### Change in volume per atom and substitution energy of bismuth-doped crystals, calculated

We calculated change in volume per atom and substitution energy for 16 bismuth-doped crystals. The runs used r2SCAN+rVV10 in the unnamed plane-wave code. Results are in the table.

\begin{tabular}{lrrrr}
\hline
crystal & crystal structure & defect & change in volume (\%) & substitution energy (eV) \\
\hline
Ge4Sb2Te7 & R-3m & Bi-doped, cell of 52 atoms & -0.322 & 0.94 \\
SbTe & P-3m1 & Bi-doped, cell of 48 atoms & 0.330 & -0.32 \\
Nb3Sn & Pm-3n & Bi-doped, cell of 32 atoms & 0.394 & 0.71 \\
Sn3Te4 & R-3m & Bi-doped, cell of 28 atoms & 1.068 & 0.07 \\
PbO2 & Pbcn & Bi-doped, cell of 24 atoms & 1.289 & -0.54 \\
NaSnP & P6\_3mc & Bi-doped, cell of 24 atoms & 1.542 & 1.09 \\
TaAs & I4\_1md & Bi-doped, cell of 36 atoms & 1.671 & 3.10 \\
PdSe2 & Pa-3 & Bi-doped, cell of 24 atoms & 1.672 & -0.15 \\
MnAl2O4 & spinel & Bi-doped, cell of 56 atoms & 2.536 & 6.56 \\
NbC & rock salt & Bi-doped, cell of 32 atoms & 2.847 & 7.39 \\
AlRu & CsCl type & Bi-doped, cell of 32 atoms & 2.937 & 2.57 \\
GeS2 & P4\_2/nmc & Bi-doped, cell of 24 atoms & 3.873 & 1.63 \\
NbWS4 & P-6m2 & Bi-doped, cell of 24 atoms & 4.091 & 5.53 \\
WSi2 & P6\_222 & Bi-doped, cell of 27 atoms & 4.231 & 5.21 \\
V2H & C2/m & Bi-doped, cell of 36 atoms & 4.618 & 1.14 \\
MoTe2 & P6\_3/mmc & Bi-doped, cell of 24 atoms & 5.175 & 3.43 \\
\hline
\end{tabular}

Bi-doped NbC has the highest substitution energy in the table, at 7.39 eV. Bi-doped PbO2 has the lowest, at -0.54 eV. Sorting by change in volume per atom roughly sorts by substitution energy too. A larger change in volume per atom mostly means a higher substitution energy. Bi-doped V2H and Bi-doped MnAl2O4 do not fit. With 4.618 % against 2.536 %, Bi-doped V2H has the larger change in volume per atom. Its substitution energy, 1.14 eV, is nonetheless lower than that of Bi-doped MnAl2O4, 6.56 eV. Bi-doped TaAs (1.671 %) and Bi-doped PdSe2 (1.672 %) are close in change in volume per atom. Their substitution energy values, 3.10 eV and -0.15 eV, are well apart. For crystals that contain niobium (3 of them), the average substitution energy is 4.54 eV. For the others it is 1.90 eV.

Note on defects: neutral charge, with atoms exchanged with the pure elements.